Here are Young's modulus, transverse speed of sound, longitudinal speed of sound and elastic constant C13 for 9 crystals of three elements. The calculations used PET-MAD-S 1.6 and were carried out in UPET 0.3.1.

| crystal | Young's modulus (GPa) | transverse speed of sound (km/s) | longitudinal speed of sound (km/s) | C13 (GPa) |
|---|---|---|---|---|
| RbAgS (P4/nmm) | 36.19 | 1.7 | 3.1 | 21.4 |
| Ca4InBi (P4mm) | 42.13 | 2.1 | 3.6 | 21.1 |
| Mg3Hg2Se5 (I-4m2) | 43.30 | 1.8 | 3.6 | 41.3 |
| Si2GeSn (P31m) | 100.16 | 3.1 | 5.3 | 28.4 |
| Si4Ge5Sn (I-4m2) | 104.18 | 3.1 | 5.4 | 51.4 |
| Al2AsP (R3m) | 108.55 | 3.8 | 6.5 | 35.1 |
| Ga7AsP6 (R3m) | 119.20 | 3.3 | 5.7 | 34.1 |
| PtRhIr2 (P4mm) | 366.61 | 2.7 | 4.8 | 174.6 |
| TiNb2C3 (P-3m1) | 399.24 | 4.9 | 8.2 | 152.8 |

The elastic constant C13 ranges from 21.1 GPa for Ca4InBi to 174.6 GPa for PtRhIr2. A higher elastic constant C13 tends to go with a higher Young's modulus. Mg3Hg2Se5 and Ga7AsP6 are one exception to this. The elastic constant C13 of Mg3Hg2Se5 is higher (41.3 GPa against 34.1 GPa). Its Young's modulus is lower (43.30 GPa against 119.20 GPa).